### Comparing volume per atom, formation energy and net spin moment per atom across crystals that contain rubidium

For 8 crystals that contain rubidium, the volume per atom, formation energy and net spin moment per atom were calculated with PBE+U. The calculations were done in VASP. The table shows the results. The mean atomic mass depends only on the chemical formula. It is therefore not a calculated property.

| crystal | structure | volume per atom (Å³) | formation energy (eV/atom) | mean atomic mass (u) | net moment per atom (μB) |
|---|---|---|---|---|---|
| RbNb2NiO7 | Pmc2_1 | 14.21 | −2.37 | 40 | 0.27 |
| Rb2Zn2Fe4O7 | P4_2/mnm | 14.51 | −1.53 | 42 | 0.00 |
| Rb2Zn3NiF10 | P-1 | 15.62 | −2.64 | 38 | 0.12 |
| Rb2Zn2CoO4 | C2/c | 16.28 | −1.56 | 47 | 0.00 |
| Rb2V3AgF12 | C2/m | 17.01 | −3.01 | 37 | 0.11 |
| RbNa2CoO3 | Pmmn | 17.32 | −1.56 | 34 | 0.00 |
| Rb2Na3FeO4 | Ibam | 18.79 | −1.55 | 36 | 0.00 |
| Rb2Na3VO4 | Ibam | 19.20 | −1.70 | 35 | 0.20 |

When the net spin moment per atom is larger, the formation energy is usually lower. Comparing RbNb2NiO7 and Rb2V3AgF12 shows an exception. The net spin moment per atom is larger for RbNb2NiO7 (0.27 μB) than for Rb2V3AgF12 (0.11 μB). The formation energy, however, is higher for RbNb2NiO7 (−2.37 eV/atom) than for Rb2V3AgF12 (−3.01 eV/atom).